Worked example: volume per atom, shortest interatomic distance and density of elemental crystals

This exercise uses 17 elemental crystals. Their volume per atom, shortest interatomic distance and density come from calculations with r2SCAN in the unnamed plane-wave code.

```
crystal,volume per atom (Å³),shortest distance (Å),density (g/cm³)
Ca (fcc),43.17,3.937,1.5
Eu (bcc),44.06,3.854,5.7
Yb (fcc),35.18,3.676,8.2
Gd (hcp),33.89,3.626,7.7
Pb (fcc),31.08,3.529,11.1
Pb (bcc),31.03,3.431,11.1
Mg (hcp),22.59,3.173,1.8
Au (fcc),17.54,2.916,18.6
Ti (hcp),17.30,2.872,4.6
Ta (bcc),18.05,2.863,16.6
Sn (diamond),35.39,2.844,5.6
Te (P3_121),36.44,2.827,5.8
Al (fcc),15.92,2.823,2.8
W (bcc),15.92,2.745,19.2
Fe (bcc),11.75,2.481,7.9
Ge (diamond),22.84,2.457,5.3
Ni (hcp),10.54,2.454,9.2
```

- Crystals with a larger shortest interatomic distance mostly have a larger volume per atom as well.
- Not every pair follows the trend. Take Pb (bcc) and Te, with a shortest interatomic distance of 3.431 Å and 2.827 Å. The volume per atom values are 31.03 Å³ and 36.44 Å³. So the volume per atom of Pb (bcc) is smaller, against the trend.
- Of all the crystals, Ca has the largest shortest interatomic distance. It is 3.937 Å. At the other end stands Ni, with 2.454 Å.